The table lists ionisation energy, band gap, electron affinity and surface energy for 10 films that contain selenium, calculated with PBE in VASP.

```
crystal              crystal structure    film  ionisation energy (eV)  band gap (eV)  electron affinity (eV)  surface energy (J/m²)
PbSeO3(001)                     P2_1/m  12.8 Å                   5.868          3.308                     2.6                  0.098
Zn5TeSe2S2(11-20)                  R3m   4.0 Å                   5.855          2.662                     3.2                  0.185
ZnCd3Te2Se2(11-20)                P3m1   4.4 Å                   5.746          2.261                     3.5                  0.118
MgZn2SeS2(100)                   I-4m2   6.0 Å                   5.745          2.160                     3.6                  0.451
Cd5TeSe4(100)                    I-4m2   4.5 Å                   5.496          1.643                     3.9                  0.201
Zn2Hg3Te3Se2(11-20)                R3m   6.7 Å                   5.252          0.978                     4.3                  0.131
BaAg2SnSe4(001)                   I222  12.9 Å                   4.832          0.619                     4.2                  0.200
In4SeS5(100)                        C2  14.6 Å                   5.955          0.514                     5.4                  0.327
GaCuSeS(11-20)                    P3m1   7.9 Å                   5.034          0.501                     4.5                  0.116
PbSe(110)                    rock salt  19.8 Å                   4.483          0.305                     4.2                  0.354
```

- Of all entries, PbSeO3(001) has the largest band gap (3.308 eV) and PbSe(110) the smallest (0.305 eV).
- Crystals with a larger band gap mostly have a smaller electron affinity.
- Compare In4SeS5(100) with PbSe(110). With 0.514 eV, In4SeS5(100) has the larger band gap (against 0.305 eV), yet its electron affinity of 5.4 eV is larger than the 4.2 eV of PbSe(110).